This entry gives band gap and electron affinity for 6 sheets that contain sulfur. The values come from rev-vdW-DF2 calculations in Quantum ESPRESSO.

```
crystal             form  band gap (eV)  electron affinity (eV)
Ge4SeS3     single layer            1.2                   3.620
GaS             4 layers            1.7                   4.214
Bi2S3       single layer            1.1                   5.505
Sn3Se2S4        2 layers            0.8                   5.525
Hf4TiSnS12  single layer            0.5                   6.059
TiS2            2 layers            0.4                   6.285
```

GaS has the largest band gap in the table, 1.7 eV. TiS2 has the smallest band gap, 0.4 eV. The electron affinity mostly runs against the band gap. A larger band gap tends to mean a smaller electron affinity. GaS goes against this: its band gap is larger than that of Ge4SeS3 (1.7 eV against 1.2 eV), yet its electron affinity is larger (4.214 eV against 3.620 eV).